Using the chgnet package at the CHGNet 0.3.0 level, we obtain the mean nearest-neighbour distance and surface energy for 11 films that contain gallium. The table below summarizes them.

| crystal | crystal structure | film | mean nearest-neighbour distance (Å) | surface energy (J/m²) |
|---|---|---|---|---|
| GaAl3N4(010) | Cm | 6.3 Å | 1.84 | 1.512 |
| GaAlN2(11-20) | R3m | 4.7 Å | 1.84 | 1.365 |
| MgAlGaO4(11-20) | R3m | 4.7 Å | 1.84 | 0.620 |
| GaCuO2(11-20) | R-3m | 5.9 Å | 1.87 | 0.575 |
| ScAlGaN3(110) | I4mm | 4.3 Å | 2.02 | 0.405 |
| GaP(110) | zinc blende | 7.8 Å | 2.34 | 0.402 |
| AlGa2AsP2(100) | I-4m2 | 7.8 Å | 2.36 | 0.392 |
| AlGaSbP(11-20) | P3m1 | 6.1 Å | 2.42 | 0.320 |
| AlGa2Sb3(100) | Imm2 | 4.4 Å | 2.59 | 0.306 |
| Ga2O3(100) | C2/m | 17.9 Å | 1.88 | 0.260 |
| GaIn3P4(010) | Cm | 4.1 Å | 2.40 | 0.209 |

Among these crystals, GaAl3N4(010) has the highest surface energy, 1.512 J/m², and GaIn3P4(010) the lowest, 0.209 J/m². The table shows a general tendency for the mean nearest-neighbour distance to drop as the surface energy grows. One exception concerns AlGa2AsP2(100) and Ga2O3(100): AlGa2AsP2(100) has the higher surface energy, 0.392 J/m² compared with 0.260 J/m², but its mean nearest-neighbour distance, 2.36 Å, is larger than the 1.88 Å of Ga2O3(100).